### Static permittivity and Debye temperature of crystals of space group I-4m2

This table lists 13 crystals of space group I-4m2 with their static permittivity and Debye temperature. All values were calculated with LDA in VASP.

```
crystal    static relative permittivity  elastic Debye temperature (K)
LuTaO4                               40                            332
Hf2SiSnO8                            32                            456
ScTaO4                               26                            430
SnSiO4                               17                            553
TaNbB2O8                             15                            803
HfSiO4                               13                            496
ScTaSi2O8                            13                            697
ZrGeO4                               12                            480
YTaSi2O8                             12                            634
LuTaSi2O8                            12                            594
HfGeO4                               11                            427
Al3As2P                              11                            426
Al3AsP2                              11                            475
```

At the top end of the Debye temperature range stands TaNbB2O8 with 803 K. The bottom end is LuTaO4 with 332 K. As far as this table goes, static permittivity does not follow Debye temperature in any clear way. A close match in Debye temperature does not mean a close match in static permittivity. ScTaO4 has 430 K and Al3As2P 426 K, yet the static permittivity is 26 for the one and 11 for the other.

Some of these crystals exist only on paper. The calculations do not tell whether all of them can be made.